## Distance to the site's neighbours and change in volume per atom of sulfur-doped crystals

Calculations with CHGNet 0.3.0 in the chgnet package gave the distance to the site's neighbours and change in volume per atom of the 16 sulfur-doped crystals listed here.

```
crystal      crystal structure                                                               defect  mean distance to neighbours (Å)  change in volume (%)
CaCd2P2                  P-3m1                                            S-doped, cell of 30 atoms                           2.8810                  0.34
Na4Li2MnCl8             I4/mmm                                            S-doped, cell of 30 atoms                           2.6622                  1.05
InN                   wurtzite                                            S-doped, cell of 36 atoms                           2.5785                  2.65
Al3InSb2As2                 C2                                            S-doped, cell of 32 atoms                           2.5422                 -1.77
Ga3AsP2                     Cm                                            S-doped, cell of 36 atoms                           2.4717                 -0.44
Al3SbAsP                  P3m1                                            S-doped, cell of 24 atoms                           2.4470                 -0.28
Li3NbO4                  I-43m                                            S-doped, cell of 32 atoms                           2.4464                  5.75
Al2AsP                     R3m  S-doped, +1.2% biaxial strain in the (0001) plane, cell of 28 atoms                           2.4428                 -0.24
Al3Ga2InN6                P3m1                                            S-doped, cell of 36 atoms                           2.3337                  3.80
GaN                   wurtzite                                            S-doped, cell of 36 atoms                           2.3324                  3.27
CaTiO3                    Pnma                                            S-doped, cell of 40 atoms                           2.3211                  4.85
SiGeN2O                     Cm                                            S-doped, cell of 30 atoms                           2.2782                  2.38
CaRuO3                    Pnma                                            S-doped, cell of 40 atoms                           2.2230                  2.22
Si3N4                   P6_3/m                                            S-doped, cell of 28 atoms                           2.1342                  4.28
BP                 zinc blende                                            S-doped, cell of 32 atoms                           2.0301                  0.17
B6P                       R-3m                                            S-doped, cell of 28 atoms                           1.9110                  0.11
```

The change in volume per atom ranged from -1.77 % for S-doped Al3InSb2As2 to 5.75 % for S-doped Li3NbO4. The change in volume per atom of a crystal here gave no useful indication of its distance to the site's neighbours. A mean change in volume per atom of -0.68 % was found for the 4 crystals that contain arsenic, compared with 2.57 % for the remainder.